Computed distance to the site's neighbours and change in volume per atom for point defects in crystals that contain tungsten

Each row holds one of 9 point defects in crystals that contain tungsten, together with its distance to the site's neighbours and change in volume per atom. The values come from PET-MAD-S 1.6 calculations run in UPET.

```
crystal,crystal structure,defect,mean distance to neighbours (Å),change in volume (%)
WSiGe,Amm2,"Ga-doped, cell of 24 atoms",2.701,-0.071
W2Mo3N5,P-6m2,20% P,2.434,7.561
WMoSi3Ge,Cm,16.7% Ga,2.652,-0.059
TaWMoN3,P3m1,"Bi-doped, cell of 24 atoms",2.468,4.417
W2MoN3,R32,25% Ta,2.208,1.309
HfTiW2O8,Cmm2,6.25% H,1.984,-0.513
TaW2Mo2N5,P3m1,"O-doped, cell of 40 atoms",2.296,0.572
TaW2N3,P-6m2,"F-doped, cell of 24 atoms",2.428,3.843
W3Mo5N8,P-6m2,4.17% P,2.332,2.096
```

Between change in volume per atom and distance to the site's neighbours there is no evident trend across the listed crystals. At the top end of the change in volume per atom range stands W2Mo3N5 with 20% P with 7.561 %. The bottom end is HfTiW2O8 with 6.25% H with -0.513 %.